**Point defects in crystals that contain lithium compared by density of states near the Fermi level, defect formation energy and maximum shift of a host atom**

Given: the density of states near the Fermi level, defect formation energy and maximum shift of a host atom of 7 point defects in crystals that contain lithium, as calculated with PBEsol in SIESTA 5.4.2.

| crystal | crystal structure | defect | DOS within 0.4 eV of the Fermi level (states/eV per atom) | defect formation energy (eV) | max. shift of a host atom (Å) |
|---|---|---|---|---|---|
| Li | bcc | Li vacancy, cell of 53 atoms | 0.48 | 0.58 | 0.20 |
| Li3Ag | Fm-3m | Li-on-Ag antisite, cell of 32 atoms | 0.37 | 0.13 | 0.07 |
| Li5Tl2 | R-3m | Li vacancy (site 1 of 3), cell of 27 atoms | 0.36 | 0.92 | 0.15 |
| Li3Sb | Cu3Au type | Li-on-Sb antisite, cell of 32 atoms | 0.31 | -1.05 | 0.40 |
| Li2AuGe | F-43m | Au vacancy, cell of 31 atoms | 0.27 | 1.91 | 0.18 |
| LiZn2Au | Heusler | Au-on-Li antisite, cell of 32 atoms | 0.26 | 0.58 | 0.05 |
| LiInO | P4/mmm | O vacancy, −1.5% biaxial strain in the (001) plane, cell of 23 atoms | 0.17 | 1.98 | 0.18 |

In this table, density of states near the Fermi level and maximum shift of a host atom show no clear relation. The maximum shift of a host atom ranges from 0.05 Å for the Au-on-Li antisite in LiZn2Au to 0.40 Å for the Li-on-Sb antisite in Li3Sb.

All defects are neutral. Their energies refer to atoms exchanged with the pure elements.